## Table of maximum zone-centre phonon frequency without LO shift and volume per atom for crystals with the rock-salt structure

This entry lists 9 crystals with the rock-salt structure together with their maximum zone-centre phonon frequency without LO shift and volume per atom, which I obtained from PBE+D3(BJ) calculations in Quantum ESPRESSO.

| crystal | max. phonon at Γ, no LO shift (cm⁻¹) | volume per atom (Å³) |
|---|---|---|
| LaS | 267.61 | 24.62 |
| MgS | 255.17 | 17.10 |
| NaCl | 177.63 | 21.78 |
| KCl | 147.23 | 30.43 |
| LaAs | 131.29 | 28.73 |
| CsF | 111.76 | 27.59 |
| CsCl | 97.70 | 42.23 |
| CsBr | 72.62 | 47.92 |
| CsI | 62.86 | 57.05 |

Where the maximum zone-centre phonon frequency without LO shift is higher, the volume per atom tends to be smaller, with some exceptions. Compare KCl with CsF: the first has the higher maximum zone-centre phonon frequency without LO shift (147.23 cm⁻¹ against 111.76 cm⁻¹) and still the larger volume per atom (30.43 Å³ against 27.59 Å³). The volume per atom ranges from 17.10 Å³ for MgS to 57.05 Å³ for CsI. I get a mean volume per atom of 43.70 Å³ for the 4 crystals that contain caesium and 24.53 Å³ for the remaining ones.